Crystals that contain gallium: calculated mean nearest-neighbour distance and density

For 15 crystals that contain gallium, the table gives the mean nearest-neighbour distance and density as we calculate them with PBE, using VASP 6.6.1. The mean atomic mass does not come from the calculations: it follows from the formula.

| crystal | mean nearest-neighbour distance (Å) | density (g/cm³) | mean atomic mass (u) |
|---|---|---|---|
| AlGa2In2Sb5 (Cm) | 2.72 | 5.1 | 100 |
| ZnGa2Se4 (I-4) | 2.46 | 4.9 | 74 |
| Al2GaInSb4 (Pmm2) | 2.71 | 4.8 | 91 |
| CeAl2Ga2 (I4/mmm) | 2.69 | 5.6 | 67 |
| Ga2BiAs (P3m1) | 2.58 | 6.2 | 106 |
| Lu2Ga3In3 (Pmm2) | 3.03 | 8.6 | 113 |
| PrAl2Ga2 (I4/mmm) | 2.70 | 5.5 | 67 |
| Ga3AlN4 (Pc) | 1.93 | 5.3 | 37 |
| ScGaN2 (C2) | 2.14 | 5.5 | 36 |
| GaAlSb2 (P3m1) | 2.69 | 4.7 | 85 |
| Ga3InN4 (Amm2) | 1.99 | 6.2 | 48 |
| Al2GaSbAs2 (I-4m2) | 2.53 | 4.2 | 66 |
| Ga4BiSb3 (Amm2) | 2.70 | 5.7 | 107 |
| AlGaIn2As3P (R3m) | 2.52 | 4.7 | 73 |
| Sc2GaInN4 (R3m) | 2.07 | 4.8 | 41 |

Sorting the rows by mean atomic mass shows that the mean nearest-neighbour distance mostly grows along with it, so a higher mean atomic mass tends to mean a larger mean nearest-neighbour distance. The tendency does not hold for Ga2BiAs and PrAl2Ga2. Although Ga2BiAs has the higher mean atomic mass of the two, 106 u against 67 u, its mean nearest-neighbour distance of 2.58 Å is smaller than the 2.70 Å of PrAl2Ga2. Lu2Ga3In3 has the largest mean nearest-neighbour distance in the table, 3.03 Å, and Ga3AlN4 has the smallest mean nearest-neighbour distance, 1.93 Å.